This table summarises the minimum optical phonon frequency, formation energy and mean nearest-neighbour distance of 9 crystals of space group P4/mmm. Each value comes from a SevenNet-0 calculation run in SevenNet.

| crystal | min. optical phonon at Γ (cm⁻¹) | formation energy (eV/atom) | mean nearest-neighbour distance (Å) |
|---|---|---|---|
| HfTiGe2O6 | -300.8 | -2.05 | 2.110 |
| BaSc2HfO6 | -283.0 | -2.91 | 2.151 |
| CaSc2HfO6 | -277.9 | -2.82 | 2.137 |
| LaSc2BiO6 | -204.1 | -2.72 | 2.201 |
| Cs2YTa2O8 | -134.5 | -2.55 | 2.300 |
| Au4BrCl3 | -125.0 | 0.17 | 2.951 |
| GaInBi2 | 11.8 | 0.05 | 3.272 |
| Al4Ni3Ag | 41.2 | -0.50 | 2.513 |
| Fe5CoCuPt | 77.8 | -0.05 | 2.551 |

The minimum optical phonon frequency and the mean nearest-neighbour distance broadly move together: crystals with a higher minimum optical phonon frequency mostly show a larger mean nearest-neighbour distance. The tendency does not hold for Al4Ni3Ag and Au4BrCl3. The minimum optical phonon frequency is 41.2 cm⁻¹ for Al4Ni3Ag and -125.0 cm⁻¹ for Au4BrCl3, while the mean nearest-neighbour distance is 2.513 Å and 2.951 Å respectively, so the mean nearest-neighbour distance of Al4Ni3Ag is smaller. The minimum optical phonon frequency ranges from -300.8 cm⁻¹ for HfTiGe2O6 to 77.8 cm⁻¹ for Fe5CoCuPt. The mean minimum optical phonon frequency is -240.1 cm⁻¹ among the 5 crystals that contain oxygen and 1.5 cm⁻¹ among the rest. Imaginary phonon frequencies are listed as negative numbers. Where one appears, the structure is unstable in the form calculated.